For 9 crystals that contain strontium, we calculated the density, formation energy, mean nearest-neighbour distance and band gap with PBEsol, using Quantum ESPRESSO. The results are collected in the table.

| crystal | density (g/cm³) | formation energy (eV/atom) | mean nearest-neighbour distance (Å) | band gap (eV) |
|---|---|---|---|---|
| Sr2RuSnO6 (P4/mbm) | 6.5 | −2.0882 | 2.1155 | 0.00 |
| Sr3TiNb2O9 (P-3m1) | 5.6 | −3.0734 | 2.1439 | 0.00 |
| Sr2GaSbO6 (Fm-3m) | 6.3 | −2.2783 | 2.1304 | 1.07 |
| BaSrBrN (R3m) | 5.1 | −1.3902 | 2.8049 | 1.50 |
| Ba3SrSi8 (Cmmm) | 4.2 | −0.3968 | 2.6974 | 0.00 |
| BaSrCdP2 (Cmc2_1) | 4.8 | −0.9483 | 2.8185 | 0.88 |
| BaSrZn2S2O2 (Amm2) | 5.2 | −1.8478 | 2.2488 | 2.25 |
| SrO (zinc blende) | 4.0 | −2.6471 | 2.3989 | 2.46 |
| Sr2HfTaO6 (P4/mmm) | 7.8 | −3.1864 | 2.1825 | 0.00 |

With 2.8185 Å, the mean nearest-neighbour distance of BaSrCdP2 is the largest in this table. The mean nearest-neighbour distance of Sr2RuSnO6, 2.1155 Å, is the smallest. As a tendency, a crystal with a higher density has a smaller mean nearest-neighbour distance. BaSrBrN and SrO go against this tendency. The density is 5.1 g/cm³ for BaSrBrN and 4.0 g/cm³ for SrO, so it is higher for BaSrBrN, but the mean nearest-neighbour distance of BaSrBrN is larger: 2.8049 Å compared with 2.3989 Å. A further exception appears when Sr2HfTaO6 is compared with Sr2GaSbO6. The density of Sr2HfTaO6 is higher, at 7.8 g/cm³ versus 6.3 g/cm³, while the mean nearest-neighbour distance of Sr2HfTaO6 is larger, at 2.1825 Å versus 2.1304 Å.

With PBEsol, calculated band gaps tend to come out smaller than the measured values.